### Calculated band gaps for crystals of space group Cm that contain arsenic

For 9 crystals of space group Cm that contain arsenic we computed the band gaps with WC in SIESTA, and the results are collected in the table. Before these calculations, the structures had already been relaxed with r2SCAN. We list the mean atomic mass as well, but it is fixed by the formula and not computed in these runs. A word of caution: whether each of these crystals can be made is not something these calculations show. Some exist only on paper.

```
crystal        mean atomic mass (u)  band gap (eV)
Al2InB3As6                     54.2           0.31
Al2InB3SbAs5                   58.1           0.47
Al3GaIn2As3P3                  58.2           1.35
Al5Ga3As8                      59.0           1.09
AlGa2InAs4                     72.6           0.21
YScAsTe                        84.1           0.00
Y5ScAs3Te3                     91.4           0.00
TaNbAsP                        94.9           0.00
TaNbBiAs                      139.4           0.00
```

Al2InB3SbAs5 and Al5Ga3As8 have almost the same mean atomic mass, 58.1 u and 59.0 u, but their band gap differs clearly, 0.47 eV against 1.09 eV. There is a tendency in the table: a higher mean atomic mass mostly comes with a smaller band gap.

Compare Al3GaIn2As3P3 with Al2InB3As6. Although Al3GaIn2As3P3 has a higher mean atomic mass (58.2 u versus 54.2 u), its band gap is larger (1.35 eV versus 0.31 eV). The mean band gap is 0.88 eV among the 3 crystals that contain gallium and 0.13 eV among the rest.